### Table of volume per atom, formation energy and density for crystals that contain carbon

Using GPAW and r2SCAN, we obtained the volume per atom, formation energy and density of 9 crystals that contain carbon, listed in the table that follows. The mean atomic mass needs no calculation beyond the formula of each crystal.

| crystal | volume per atom (Å³) | formation energy (eV/atom) | mean atomic mass (u) | density (g/cm³) |
|---|---|---|---|---|
| W2C (Pbcn) | 12.4 | -0.06 | 126.6 | 16.90 |
| Hf3AlC2 (P6_3/mmc) | 15.3 | -0.93 | 97.7 | 10.60 |
| NbWSiC (R3m) | 13.6 | -0.16 | 79.2 | 9.66 |
| HfNbSiC (R3m) | 14.8 | -0.60 | 77.9 | 8.71 |
| GeSn3C2 (P6_3mc) | 19.7 | 0.72 | 75.5 | 6.36 |
| TaMo3C4 (Pm-3m) | 10.6 | -0.10 | 64.6 | 10.16 |
| TaNb4VC2N4 (Cm) | 10.7 | -0.97 | 57.0 | 8.86 |
| TiVC2 (R-3m) | 9.5 | -0.81 | 30.7 | 5.35 |
| GeC7 (Cm) | 7.2 | 0.70 | 19.6 | 4.52 |

Crystals with a higher mean atomic mass tend to have a larger volume per atom as well, though not necessarily without exceptions. W2C and GeSn3C2 run against this pattern. W2C has the higher mean atomic mass (126.6 u vs. 75.5 u), and still its volume per atom, 12.4 Å³, is smaller than the 19.7 Å³ found for GeSn3C2. The volume per atom is largest for GeSn3C2 (19.7 Å³) and smallest for GeC7 (7.2 Å³).